Results for films with (100) faces: ionisation energy and band gap

The table lists ionisation energy and band gap for 11 films with (100) faces. All values were calculated with RPBE in SIESTA. The crystal structures were relaxed beforehand with PBEsol.

```
crystal         crystal structure             film  ionisation energy (eV)  band gap (eV)
HfTiO4(100)                  C2/m           15.1 Å                   5.598          2.231
SiO2(100)                    P2_1            8.7 Å                   8.163          5.483
KAg2SbTe4(100)              I-42m           14.6 Å                   3.851          0.521
YSc2InN4(100)              I4/mmm            9.3 Å                   3.271          0.991
GaInN2(100)                Pmn2_1            8.4 Å                   5.147          0.972
Nb2O5(100)                   C2/m           19.3 Å                   5.393          1.063
Si2Ge3Sn(100)               I-4m2  4.0 Å, H-capped                   4.560          1.580
ZnCdHgTe3(100)               Imm2            9.0 Å                   5.000          1.481
HfSnS4(100)                  P2_1            6.2 Å                   6.510          1.598
Al2GaN3(100)               Cmc2_1            9.4 Å                   5.698          2.804
NaZnSb(100)                P4/nmm            8.8 Å                   3.096          0.445
```

For SiO2(100) the ionisation energy is 8.163 eV, the highest value here. For NaZnSb(100) it is 3.096 eV, the lowest value. The ionisation energy and the band gap tend to increase together in this table. GaInN2(100) and Si2Ge3Sn(100) go against this tendency. GaInN2(100) has the higher ionisation energy of the two (5.147 eV against 4.560 eV). Yet its band gap is smaller: 0.972 eV against 1.580 eV. The mean ionisation energy is 6.385 eV for crystals that contain oxygen, of which there are 3. For the rest it is 4.642 eV.